Bulk modulus and Poisson's ratio of crystals of space group Pm-3m

We calculated the bulk modulus and Poisson's ratio of 13 crystals of space group Pm-3m at the r2SCAN level with VASP. The values are listed in the table below.

```
crystal   bulk modulus (GPa)  Poisson's ratio
TiGa3N4                230.4            0.279
Mg3CdO4                160.9            0.250
Ca3GeO                  64.5            0.166
Ca3AsBr3                38.1            0.226
Sc3InB                  82.7            0.207
Y3InP4                  86.9            0.244
Sr3SnO                  48.9            0.179
Ca3PbO                  57.9            0.166
Zr3HfN4                270.9            0.249
Hf3InN4                241.6            0.277
Ge                      79.7            0.333
WO                     324.7            0.341
Ca3SnO                  60.5            0.169
```

In the series Ca3GeO 0.166, Ca3SnO 0.169, Ca3PbO 0.166, only one element is replaced by members further down its group, but the Poisson's ratio follows no uniform direction. There is a broad tendency for the bulk modulus to increase with the Poisson's ratio: entries with a higher Poisson's ratio mostly show a higher bulk modulus.

Ca3AsBr3 and Ca3GeO depart from this trend: Ca3AsBr3 has the higher Poisson's ratio (0.226 against 0.166), yet its bulk modulus is lower (38.1 GPa against 64.5 GPa). The 4 crystals that contain calcium have a mean Poisson's ratio of 0.182, compared with 0.262 for the remainder.